Maximum atomic spin moment and distance to the site's neighbours of point defects in crystals that contain molybdenum: calculated values

Below are the maximum atomic spin moment and distance to the site's neighbours of 10 point defects in crystals that contain molybdenum, all calculated with r2SCAN+rVV10 using the unnamed code.

```
crystal     crystal structure                      defect  max. spin moment of an atom (μB)  mean distance to neighbours (Å)
MoN                   WC type  Cr-doped, cell of 36 atoms                               2.7                            2.193
Mo4Te4Se3S               P3m1  Fe-doped, cell of 48 atoms                               2.6                            2.650
NiMoO4                   P2/c  Cr-doped, cell of 24 atoms                               2.5                            1.974
MoP                   WC type  Fe-doped, cell of 36 atoms                               2.3                            2.410
CsLiMoO4                F-43m  Co-doped, cell of 28 atoms                               2.1                            1.889
PtMo3                   Pm-3n  Co-doped, cell of 32 atoms                               1.8                            2.728
MoS2                 P6_3/mmc  Co-doped, cell of 24 atoms                               1.8                            2.353
MoO3                     Pnma                    12.5% Mn                               0.8                            1.737
ZnMoO4                   P2/c  Cu-doped, cell of 24 atoms                               0.7                            2.067
MoTe2                P6_3/mmc  La-doped, cell of 24 atoms                               0.6                            3.013
```

In this set, La-doped MoTe2 has the largest distance to the site's neighbours and MoO3 with 12.5% Mn the smallest distance to the site's neighbours, with values of 3.013 Å and 1.737 Å. In this table, the maximum atomic spin moment and the distance to the site's neighbours show no clear relation. The mean distance to the site's neighbours is 1.917 Å for the 4 crystals that contain oxygen and 2.558 Å for all other crystals in the table.